This page gathers maximum zone-centre phonon frequency without LO shift and band gap for 17 crystals of four elements. None of these numbers are measured. They come from r2SCAN calculations run in the unnamed plane-wave code.

\begin{tabular}{lrrr}
\hline
crystal & structure & max. phonon at Γ, no LO shift (cm⁻¹) & band gap (eV) \\
\hline
CsLiCrO4 & F-43m & 957 & 3.24 \\
Cs2AlAgCl6 & Fm-3m & 308 & 2.89 \\
NbGaPb2O6 & Amm2 & 705 & 2.55 \\
Y2InCu3O6 & C2/m & 673 & 2.18 \\
K3Ta2NbO9 & P4/mmm & 836 & 2.01 \\
AlCuSeS & I2\_12\_12\_1 & 418 & 1.82 \\
AlGaIn2As4 & Cm & 350 & 0.70 \\
Cd4Te2SeS & P3m1 & 268 & 0.58 \\
AlIn5As2P4 & P3m1 & 458 & 0.45 \\
ZnCdTeSe & P3m1 & 183 & 0.36 \\
GaIn2As2N & P3m1 & 592 & 0.00 \\
CaCoNiGe2 & I-4m2 & 272 & 0.00 \\
Cu2AuPd6Sn3 & Pmmm & 195 & 0.00 \\
GaAgPtRu & F-43m & 210 & 0.00 \\
TiNbRuMo & F-43m & 265 & 0.00 \\
AlIn4Sb3As2 & R3m & 318 & 0.00 \\
GaIn5SbAs5 & P3m1 & 241 & 0.00 \\
\hline
\end{tabular}

Taking only the 4 crystals that contain oxygen, the mean band gap comes to 2.50 eV. The rest of the table gives 0.52 eV. If you compare pairs of crystals, the one with the larger band gap mostly also has the higher maximum zone-centre phonon frequency without LO shift. Compare Cd4Te2SeS with GaIn2As2N: Cd4Te2SeS has a larger band gap (0.58 eV versus 0.00 eV), and still its maximum zone-centre phonon frequency without LO shift of 268 cm⁻¹ is lower than the 592 cm⁻¹ of GaIn2As2N.